Elastic constant C11 and formation energy of crystals of space group P4/mmm

This table lists the elastic constant C11 and formation energy of 14 crystals of space group P4/mmm. We calculate all values with AM05 in SIESTA.

| crystal | C11 (GPa) | formation energy (eV/atom) |
|---|---|---|
| Ba2ZrSnO6 | 287 | -2.85 |
| YAlN2 | 372 | -1.24 |
| TaNbC2 | 601 | -0.67 |
| Ba2ZrHfO6 | 320 | -3.47 |
| LiInSe | 52 | -0.51 |
| ScAlN2 | 485 | -1.64 |
| KGeI2Br | 49 | -1.05 |
| KBaI2Br | 33 | -1.88 |
| MgZr2As3Cl | 148 | -0.97 |
| MgZr2N3Cl | 375 | -1.65 |
| RbMg4As2P | 83 | -0.63 |
| CsPbIF2 | 68 | -2.00 |
| CsMg4As2P | 82 | -0.66 |
| TaMoC2 | 626 | -0.31 |

The formation energy varies without any clear dependence on the elastic constant C11. The elastic constant C11 ranges from 33 GPa for KBaI2Br to 626 GPa for TaMoC2. For the 3 crystals that contain iodine, the elastic constant C11 averages 50 GPa, compared with 312 GPa for the rest.